## Crystals that contain arsenic: density of states near the Fermi level and mean nearest-neighbour distance

What this table holds is the density of states near the Fermi level and mean nearest-neighbour distance of 6 crystals that contain arsenic. None of it is measured: every value comes from PBEsol+SOC calculations run in the unnamed code.

```
crystal     structure  DOS within 0.2 eV of the Fermi level (states/eV per atom)  mean nearest-neighbour distance (Å)
Sc2Al2As3N     I4/mmm                                                        0.2                                 2.32
Ni2SbAs         P-6m2                                                        0.5                                 2.45
Sc2Ga2As3N     I4/mmm                                                        0.2                                 2.34
ThAs        CsCl type                                                        0.8                                 3.12
TlAs        CsCl type                                                        0.6                                 3.11
BaPdAs          P-6m2                                                        0.7                                 2.80
```

- If you run down the column, ThAs has the largest mean nearest-neighbour distance at 3.12 Å, and Sc2Al2As3N has the smallest at 2.32 Å.
- Looking across the table, a higher density of states near the Fermi level tends to come with a larger mean nearest-neighbour distance.
- Compare BaPdAs with TlAs. The density of states near the Fermi level is higher for BaPdAs (0.7 states/eV per atom against 0.6 states/eV per atom), but the mean nearest-neighbour distance of BaPdAs is smaller (2.80 Å against 3.11 Å).